Calculated values of effective hole mass and reflectance at 589 nm for crystals that contain silicon

We calculate the effective hole mass and reflectance at 589 nm of 8 crystals that contain silicon with HSE06 in VASP 6.6.1, and the table below gives the results.

```
crystal             hole mass (mₑ)  reflectance at 589 nm (%)
SiGeO4 (I-4)                 4.536                        3.7
MgSiO3 (R-3)                 2.126                        6.1
Si5SnN8 (Pm)                 1.136                       11.0
ZnSiN2 (Pna2_1)              1.079                       12.3
SiC (zinc blende)            0.465                       18.3
MgSiP2 (I-42d)               0.355                       23.9
CdCu2SiTe4 (Ama2)            0.257                       30.2
CdCu2SiTe4 (I-42m)           0.226                       29.7
```

We see reflectance at 589 nm and effective hole mass move in opposite directions in most rows: a crystal with a higher reflectance at 589 nm usually has a smaller effective hole mass. CdCu2SiTe4 (Ama2) and CdCu2SiTe4 (I-42m) go against this tendency: CdCu2SiTe4 (Ama2) has the higher reflectance at 589 nm (30.2 % against 29.7 %), yet its effective hole mass is larger, 0.257 mₑ against 0.226 mₑ.